For 9 crystals that contain phosphorus, the table gives the band gaps as calculated with PBEsol in Quantum ESPRESSO 7.5. A relaxation with LDA provides the crystal structures for these calculations. The column for mean atomic mass comes from the formula alone.

\begin{tabular}{lrr}
\hline
crystal & band gap (eV) & mean atomic mass (u) \\
\hline
Al2In2Sb3P (R3m) & 0.000 & 84.98 \\
Nb5P6 (P6\_3/mcm) & 0.000 & 59.12 \\
Ba2SbPS6 (Fm-3m) & 0.000 & 61.98 \\
AlGa3P2N2 (Cmm2) & 0.000 & 40.76 \\
InBSbP (P3m1) & 0.184 & 69.59 \\
Cs4VTlP4 (I222) & 0.233 & 91.09 \\
Ba2PCl (R-3m) & 0.914 & 85.27 \\
Ga3As2P (Imm2) & 1.038 & 65.00 \\
Al3GaAsP3 (R3m) & 1.232 & 39.81 \\
\hline
\end{tabular}

We find no clear link between mean atomic mass and band gap in these data. For the 3 crystals that contain gallium, the mean band gap is 0.757 eV. For all others it is 0.222 eV.